# Computed surface energy, work function and density of states near the Fermi level of films with (010) faces

This log entry collects the surface energy, work function and density of states near the Fermi level of 8 films with (010) faces, calculated at the PBE level in CP2K 2026.2.

```
crystal,crystal structure,film,surface energy (J/m²),work function (eV),DOS within 0.2 eV of the Fermi level (states/eV per atom)
SrZrAl2Ge2(010),Imm2,8.5 Å,0.7,3.57,0.454
Ag3O4(010),P2_1/c,13.9 Å,0.9,6.20,0.606
SrZrGaSb(010),Amm2,8.4 Å,1.0,3.51,0.994
Al3Ni2Cu(010),Cmmm,18.4 Å,1.5,4.52,0.349
Zr2HfCN2(010),Imm2,6.9 Å,1.6,2.69,0.245
Ni2SiGe(010),Pmn2_1,16.2 Å,1.6,4.66,0.448
CoNiSiGe(010),Pmc2_1,11.8 Å,1.9,4.37,0.388
TaWMo(010),Fmm2,4.6 Å,2.8,4.62,1.192
```

For this set, density of states near the Fermi level shows no obvious dependence on surface energy. Those that contain zirconium, 3 in number, average a surface energy of 1.1 J/m². For the other crystals the mean is 1.7 J/m².